All 9 films with (001) faces in the table were run with LDA in VASP, and the columns give mean nearest-neighbour distance and density of states near the Fermi level.

```
crystal	crystal structure	film	mean nearest-neighbour distance (Å)	DOS within 0.2 eV of the Fermi level (states/eV per atom)
AgW2(001)	Fmmm	20.8 Å	2.671	0.7
AgPtMo2(001)	–	10 Å, Ag at the surface	2.688	1.1
CoNiSi4(001)	C2/m	19.2 Å	2.274	0.3
BaSrIrO4(001)	–	13 Å, Sr at the surface	2.171	0.5
Co2NiSi6(001)	Immm	11.2 Å	2.280	0.4
VNi2(001)	Immm	11.1 Å	2.446	1.2
Ag(001)	–	12 Å, Ag at the surface	2.812	0.3
PdAs2(001)	Pa-3	8.9 Å	2.419	0.4
Co3Cu2(001)	Immm	12.1 Å	2.347	1.3
```

The largest mean nearest-neighbour distance in the table belongs to Ag(001) at 2.812 Å, and the smallest to BaSrIrO4(001) at 2.171 Å. There's no obvious connection between mean nearest-neighbour distance and density of states near the Fermi level in these numbers. Similar mean nearest-neighbour distance doesn't guarantee similar density of states near the Fermi level. For AgW2(001) and AgPtMo2(001), the mean nearest-neighbour distance is 2.671 Å and 2.688 Å, while the density of states near the Fermi level is 0.7 states/eV per atom and 1.1 states/eV per atom.